For 10 crystals that contain magnesium, the Debye temperature, Young's modulus, elastic constant C11 and static permittivity were computed at the PBEsol level with VASP. The results are collected in the table.

```
crystal         structure  elastic Debye temperature (K)  Young's modulus (GPa)  C11 (GPa)  static relative permittivity
MgTe          zinc blende                            183                   31.6         46                          7.90
Mg4AsBr3Cl2         P-62m                            212                   29.2         44                         10.82
Mg4TeSe3            P-43m                            224                   38.3         55                          7.49
Mg2ZnCdS4            R-3m                            409                  110.3        143                         26.48
Mg3P2               P-3m1                            446                   78.3        118                         21.03
MgZnAl4S8           F-43m                            465                  104.4        119                         10.81
Mg4SiSnO8            P3m1                            477                  107.3        150                         10.77
CaMgAl4O8           F-43m                            674                  178.4        226                          9.04
Mg2C         antifluorite                            796                  194.6        287                         16.65
MgSiO3                R3c                            996                  369.2        475                         12.92
```

Among the crystals listed, MgSiO3 has the highest Debye temperature, at 996 K, and MgTe the lowest, at 183 K. Crystals with a higher Debye temperature tend to have a higher elastic constant C11 as well. An exception is formed by Mg4AsBr3Cl2 and MgTe: the Debye temperature of Mg4AsBr3Cl2 (212 K) is higher than that of MgTe (183 K), yet its elastic constant C11 (44 GPa) is lower than that of MgTe (46 GPa). The mean Debye temperature amounts to 716 K among the 3 crystals that contain oxygen and to 391 K among the rest.